The table lists the substitution energy and density of states near the Fermi level of 10 tungsten-doped crystals. All values were calculated with PBEsol in GPAW.

| crystal | crystal structure | defect | substitution energy (eV) | DOS within 0.4 eV of the Fermi level (states/eV per atom) |
|---|---|---|---|---|
| ZrHfTiN3 | P3m1 | W-doped, cell of 24 atoms | 3.635 | 0.4 |
| ZrTiH4 | C2/m | W-doped, cell of 24 atoms | 2.408 | 0.4 |
| NbMoB4 | P6/mmm | W-doped, cell of 24 atoms | 1.885 | 0.4 |
| Zr3Hf | P6_3/mmc | W-doped, cell of 24 atoms | 1.421 | 1.1 |
| TiAl6Mo | P4/mmm | W-doped, −1.2% biaxial strain in the (001) plane, cell of 32 atoms | 1.058 | 0.3 |
| TiNbSi4 | F222 | W-doped, cell of 36 atoms | 0.804 | 0.3 |
| MoSiGe | I4mm | W-doped, cell of 27 atoms | 0.551 | 0.2 |
| TaNb2CN2 | P-6m2 | W-doped, cell of 24 atoms | 0.487 | 0.3 |
| Hf2Mo2C3 | R3m | W-doped, cell of 28 atoms | 0.149 | 0.4 |
| ZrMo2 | cubic Laves | W-doped, cell of 24 atoms | 0.015 | 0.6 |

In this table, the substitution energy of W-doped ZrHfTiN3 is the highest, at 3.635 eV. That of W-doped ZrMo2 is the lowest, at 0.015 eV. Knowing the substitution energy of a crystal here says little about its density of states near the Fermi level. We can split the table in two. The 4 crystals that contain titanium average 1.976 eV in substitution energy. The others average 0.751 eV. Only neutral defects are considered. The energies are for atoms exchanged with the pure elements.